What follows is a table of 10 crystals of space group R-3c. The elastic constant C12 and lattice parameter c given for each were calculated in Quantum ESPRESSO 7.5 with PBEsol.

| crystal | C12 (GPa) | c (Å) |
|---|---|---|
| In2O3 | 151.50 | 14.4963 |
| MgSiO3 | 88.84 | 14.5262 |
| MgCO3 | 75.15 | 14.9330 |
| AlCl3 | 8.91 | 15.8965 |
| CaGeO3 | 69.49 | 16.0374 |
| CaSiO3 | 65.80 | 16.1805 |
| Al2S3 | 70.43 | 16.3064 |
| CaCO3 | 64.64 | 16.8787 |
| Al2Se3 | 57.22 | 17.2668 |
| ScBSe3 | 57.08 | 19.2510 |

Crystals with a higher elastic constant C12 tend to have a smaller lattice parameter c, though the rule is not without exceptions. One departure from the rule is found in Al2S3, whose elastic constant C12 of 70.43 GPa is higher than the 8.91 GPa of AlCl3, while its lattice parameter c of 16.3064 Å is larger than the 15.8965 Å of AlCl3. The 6 crystals that contain oxygen have a mean elastic constant C12 of 85.90 GPa, the others one of 48.41 GPa. Consider the series CaCO3 64.64 GPa, CaSiO3 65.80 GPa, CaGeO3 69.49 GPa. One element is replaced by the next one down its group, and each time the elastic constant C12 increases.